**Calculated Poisson's ratio, elastic constant C13 and lattice parameter c for crystals with the wurtzite structure**

For 13 crystals with the wurtzite structure, Poisson's ratio, elastic constant C13 and lattice parameter c were calculated with MACE-MPA-0 using MACE. The results are given below.

| crystal | Poisson's ratio | C13 (GPa) | c (Å) |
|---|---|---|---|
| GaN | 0.23 | 56 | 5.2505 |
| HgSe | 0.36 | 26 | 7.2484 |
| ZnS | 0.30 | 37 | 6.3113 |
| GeC | 0.24 | 69 | 5.3893 |
| CdO | 0.41 | 77 | 5.7968 |
| InAs | 0.31 | 29 | 7.1799 |
| CdTe | 0.34 | 20 | 7.7037 |
| InP | 0.31 | 37 | 6.9248 |
| InSb | 0.30 | 22 | 7.6136 |
| ZrC | 0.34 | 103 | 4.7264 |
| SiSn | 0.32 | 43 | 6.9606 |
| BP | 0.22 | 43 | 5.3335 |
| AlSb | 0.30 | 31 | 7.1665 |

The largest value of elastic constant C13 is found for ZrC, the smallest for CdTe. The two values are 103 GPa and 20 GPa. A higher elastic constant C13 is mostly accompanied by a smaller lattice parameter c. The tendency does not hold for CdO compared with GaN. Although the elastic constant C13 of CdO is higher (77 GPa against 56 GPa), its lattice parameter c, 5.7968 Å, is larger than the 5.2505 Å of GaN. Going down the group in the series InP 37 GPa, InAs 29 GPa, InSb 22 GPa, the elastic constant C13 decreases monotonically. Averaged over the 3 crystals that contain indium, the elastic constant C13 is 29 GPa. Averaged over the rest, it is 50 GPa.